### Calculated density, longitudinal speed of sound and Debye temperature of crystals of space group P2_1/c

PET-OMAD-S calculations in UPET give the density, longitudinal speed of sound and Debye temperature of the 15 crystals of space group P2_1/c listed here.

| crystal | density (g/cm³) | longitudinal speed of sound (km/s) | elastic Debye temperature (K) |
|---|---|---|---|
| MgBeS4 | 2.798 | 7.1 | 551.21 |
| CdP4 | 3.904 | 4.8 | 296.42 |
| RuP4 | 4.923 | 7.5 | 590.64 |
| MgBeSe4 | 5.033 | 4.9 | 353.95 |
| MgBeTe4 | 5.969 | 3.9 | 255.01 |
| FeAsS | 6.481 | 6.8 | 566.31 |
| ZrSnO4 | 6.669 | 7.2 | 549.84 |
| TiMoN | 7.358 | 6.7 | 512.77 |
| WSe3 | 7.911 | 3.4 | 211.17 |
| HfSe2 | 8.416 | 3.6 | 253.02 |
| Ag2Te | 8.681 | 3.2 | 164.01 |
| PdPtAs4 | 9.278 | 4.9 | 339.75 |
| PdPtTe4 | 9.427 | 3.5 | 170.24 |
| Pt5S4 | 12.392 | 4.4 | 287.02 |
| Pt5Te4 | 12.757 | 3.7 | 199.67 |

At 12.757 g/cm³, the density of Pt5Te4 is the highest in the table. At 2.798 g/cm³, that of MgBeS4 is the lowest. Debye temperature and density tend to move in opposite directions, a higher Debye temperature mostly paired with a lower density. Compare FeAsS with CdP4: Debye temperature 566.31 K against 296.42 K, density 6.481 g/cm³ against 3.904 g/cm³. The Debye temperature of FeAsS is higher, and still its density is higher. One more counterexample is given by TiMoN and MgBeTe4. The Debye temperature of TiMoN, 512.77 K, is higher than the 255.01 K of MgBeTe4, yet the density of TiMoN, 7.358 g/cm³, is higher than the 5.969 g/cm³ of MgBeTe4. The 4 crystals that contain platinum have a mean density of 10.963 g/cm³, the others one of 6.195 g/cm³. In the series MgBeS4 2.798 g/cm³, MgBeSe4 5.033 g/cm³, MgBeTe4 5.969 g/cm³, one element moves down its group and the density rises at each step.